## Point defects in crystals that contain scandium: maximum atomic spin moment and maximum gap near the Fermi level

The table below lists maximum atomic spin moment and maximum gap near the Fermi level for 8 point defects in crystals that contain scandium. All values were calculated with PBE in CP2K. The crystal structures had been relaxed beforehand with PBEsol, a different method from the one used here.

```
crystal	crystal structure	defect	max. spin moment of an atom (μB)	max. gap near the Fermi level (eV)
La2ScAlO6	R-3	Cd-doped, cell of 40 atoms	0.1	4.0
Sc2TaNbO8	P2	Hf-doped, cell of 24 atoms	0.4	3.7
ScAl2GaN4	P3m1	Zn-doped, cell of 32 atoms	0.4	2.7
ScAlN2	Cm	Fe-doped, +1.5% biaxial strain in the (10-10) plane, cell of 36 atoms	3.8	1.3
ScAlO3	R3c	12.5% Pb	0.5	2.1
LuScSi2O7	C2	Lu interstitial, cell of 34 atoms	0.3	3.7
LaScTa2O8	Cm	N-doped, cell of 24 atoms	0.8	2.4
Sc3PO7	R3m	7.14% F	0.3	4.1
```

Crystals with a larger maximum gap near the Fermi level mostly have a smaller maximum atomic spin moment. It is a tendency, not a strict rule. Compare N-doped LaScTa2O8 with ScAlO3 with 12.5% Pb. N-doped LaScTa2O8 has the larger maximum gap near the Fermi level of the two, 2.4 eV against 2.1 eV. Its maximum atomic spin moment is still larger, 0.8 μB against 0.5 μB. Split the table by whether the crystals contain aluminium. The 4 that do average 2.5 eV in maximum gap near the Fermi level, the others 3.5 eV.